**Calculated minimum direct gaps of crystals that contain sulfur**

The table holds minimum direct gaps for 8 crystals that contain sulfur. The values come from PBEsol calculations run in PySCF. All calculations use structures relaxed earlier with PBE+D3(BJ). The formula alone determines the mean atomic mass given in the table.

```
crystal    structure  mean atomic mass (u)  minimum direct gap (eV)
PtSnSe2S2         Pm                    89                      0.5
ZrSn3S8         P2/m                    59                      0.7
MoSeS          P-6m2                    69                      0.9
WSeS           P-3m1                    98                      1.2
PtSn2S6        P-3m1                    69                      1.5
As2S3         P2_1/c                    49                      1.6
Hf3SnS8        P-3m1                    76                      1.7
WS2         P6_3/mmc                    83                      1.9
```

Here minimum direct gap and mean atomic mass vary without a clear connection. The largest minimum direct gap in the table belongs to WS2 (1.9 eV), the smallest to PtSnSe2S2 (0.5 eV).